### The surface energy and mean nearest-neighbour distance of some films that contain strontium

For 11 films that contain strontium, we worked out the surface energy and mean nearest-neighbour distance. The method was PBE, and the program was VASP. The table shows the values.

```
crystal,crystal structure,film,surface energy (J/m²),mean nearest-neighbour distance (Å)
SrSnO3(100),Pnma,11.6 Å,1.09,2.1412
SrAg2Si2(100),I4/mmm,6.6 Å,0.93,2.6147
SrTiO3(100),I4/mcm,5.6 Å,0.78,1.9772
Sr2ZnWO6(010),P2_1/c,5.7 Å,0.75,1.9536
SrAuSi3(100),I4mm,4.5 Å,0.71,2.6657
Sr2Si(010),Pnma,10.3 Å,0.58,3.1150
SrZn2As2(11-20),P-3m1,8.5 Å,0.53,2.6263
SrO(001),rock salt,15.6 Å,0.51,2.5467
SrCdSi3(100),I4mm,9.3 Å,0.50,2.6453
BaSrCuO3(100),C2/m,6.5 Å,0.42,2.1941
BaSrF4(11-20),R-3m,8.6 Å,0.42,2.5092
```

We see no clear link between the surface energy and the mean nearest-neighbour distance here.